Computed densities of states near the Fermi level across crystals that contain copper

Calculations with r2SCAN+rVV10 in the unnamed plane-wave code gave the densities of states near the Fermi level of 14 crystals that contain copper, which are listed here. The calculations used structures previously relaxed with PBEsol. The mean atomic mass in the table is taken from the chemical formula, not from the calculations.

| crystal | mean atomic mass (u) | DOS within 0.2 eV of the Fermi level (states/eV per atom) |
|---|---|---|
| Li3Cu3AsP (P3m1) | 39.67 | 0.05 |
| AlCoCu2 (R-3m) | 53.25 | 0.48 |
| Co6Cu (R-3m) | 59.59 | 0.65 |
| Co2Ni2Cu (R-3m) | 59.76 | 0.90 |
| Co2Cu (P2/m) | 60.47 | 0.66 |
| NiCu2Ag (P2_1/m) | 73.41 | 0.50 |
| Ni3Cu3Sn2 (R3m) | 75.52 | 0.43 |
| Co3Cu3Sn2 (R3m) | 75.61 | 0.52 |
| Zr2Cu (C2/m) | 82.00 | 0.92 |
| CuRu (P3m1) | 82.31 | 1.02 |
| Cu3Pd3Sn2 (R3m) | 93.41 | 0.33 |
| In3Cu2 (C2/m) | 94.31 | 0.34 |
| In3Cu (Immm) | 102.00 | 0.36 |
| Cu3Au3Sn2 (R-3m) | 127.37 | 0.24 |

The density of states near the Fermi level varies without clear dependence on the mean atomic mass in this table. CuRu shows the highest density of states near the Fermi level, 1.02 states/eV per atom, while Li3Cu3AsP shows the lowest density of states near the Fermi level, 0.05 states/eV per atom.